# Point defects in crystals that contain tantalum compared by change in volume per atom and density of states near the Fermi level

Below are 20 point defects in crystals that contain tantalum with their change in volume per atom and density of states near the Fermi level, as calculated using Quantum ESPRESSO with PBEsol.

```
crystal,crystal structure,defect,change in volume (%),DOS within 0.4 eV of the Fermi level (states/eV per atom)
Ta2NbN3,P-6,25% Zr,1.6,0.13
Ta2VN3,P-6,16.7% Hf,1.1,0.17
TaNb5N6,P-6m2,6.67% Ti,-0.6,0.22
HfTa2C3,P-3m1,5.56% P,2.5,0.28
Ta3AlC2,P6_3/mmc,25% N,-0.4,0.28
ZrTa3C4,C2/m,16.7% W,-0.9,0.32
TiTa2C3,P-3m1,"N-doped, cell of 24 atoms",-0.4,0.33
Hf2TaNbN4,P-6m2,"Sn-doped, cell of 32 atoms",1.5,0.33
Hf2Ta3C5,R-3m,20% O,-0.2,0.35
ZrTaAlC,P-6m2,12.5% Hf,-0.3,0.35
TaNbN,P31m,"C-doped, cell of 27 atoms",0.3,0.36
TaWMo2P4,Pmm2,6.25% B,-1.3,0.36
TiTaN2,P-6,16.7% Bi,2.8,0.40
TaMoCN,P-6m2,"Cl-doped, cell of 32 atoms",4.9,0.44
TaGaP,P-62m,16.7% As,2.1,0.48
Ta2W3Mo2,Fmm2,8.33% Nb,0.4,0.54
ZrTa2N3,P-6m2,16.7% Cl,8.4,0.57
TiTaAl2,Cmmm,"Hf-doped, cell of 36 atoms",0.7,0.63
Ta2NbRu9,Cmmm,11.1% Pt,0.6,0.96
Ta,bcc,"Au-doped, cell of 32 atoms",-0.3,1.13
```

Density of states near the Fermi level and change in volume per atom do not appear to be related in any clear way here. The highest density of states near the Fermi level in the table belongs to Au-doped Ta (1.13 states/eV per atom), the lowest to Ta2NbN3 with 25% Zr (0.13 states/eV per atom).